# Films that contain selenium and their calculated electron affinity, ionisation energy and minimum direct gap

For 13 films that contain selenium, the table gives the electron affinity, ionisation energy and minimum direct gap as obtained from HSE06 calculations carried out with VASP. The geometries entering these calculations come from an earlier relaxation with PBE.

\begin{tabular}{lrrrrr}
\hline
crystal & crystal structure & film & electron affinity (eV) & ionisation energy (eV) & minimum direct gap (eV) \\
\hline
SnSe(001) & rock salt & 9.1 Å & 3.71 & 4.398 & 0.7 \\
CaSe(110) & rock salt & 10.5 Å & 2.24 & 4.836 & 2.6 \\
SnPb2Te2Se(10-10) & P-3m1 & 7.8 Å & 3.97 & 5.082 & 1.2 \\
Pb3SeS2(11-20) & P-3m1 & 8.6 Å & 3.15 & 5.104 & 2.0 \\
PbSe(110) & rock salt & 8.8 Å & 3.38 & 5.149 & 1.8 \\
Sb2Te2Se(010) & Cm & 8.4 Å & 3.89 & 5.316 & 1.6 \\
Sb4Te3Se3(010) & C2/m & 8.3 Å & 3.85 & 5.324 & 1.7 \\
Ca2TeSe(11-20) & R-3m & 4.4 Å & 2.29 & 5.424 & 3.1 \\
LuYSe2F2(11-20) & R-3m & 6.1 Å & 2.51 & 5.468 & 3.0 \\
HgCdSe2(11-20) & P3m1 & 6.6 Å & 4.14 & 6.257 & 2.1 \\
CdSe(110) & zinc blende & 10.9 Å & 4.17 & 6.259 & 2.1 \\
Cd2SeS(11-20) & R3m & 4.3 Å & 3.55 & 6.467 & 2.9 \\
Mg5Se2S3(11-20) & R3m & 8.2 Å & 3.00 & 6.976 & 4.0 \\
\hline
\end{tabular}

On the whole, the minimum direct gap is larger where the ionisation energy is higher. Sb4Te3Se3(010) and CaSe(110) go against this trend. Sb4Te3Se3(010) has the higher ionisation energy of the two (5.324 eV against 4.836 eV), yet its minimum direct gap, 1.7 eV, is smaller than that of CaSe(110), 2.6 eV.

One more exception involves CdSe(110) and Ca2TeSe(11-20). If we compare the two, the ionisation energy of CdSe(110) is higher, 6.259 eV against 5.424 eV. Its minimum direct gap, however, is smaller: 2.1 eV for CdSe(110) and 3.1 eV for Ca2TeSe(11-20). With 5.324 eV and 5.424 eV, Sb4Te3Se3(010) and Ca2TeSe(11-20) are close in ionisation energy, yet their minimum direct gap is 1.7 eV and 3.1 eV respectively.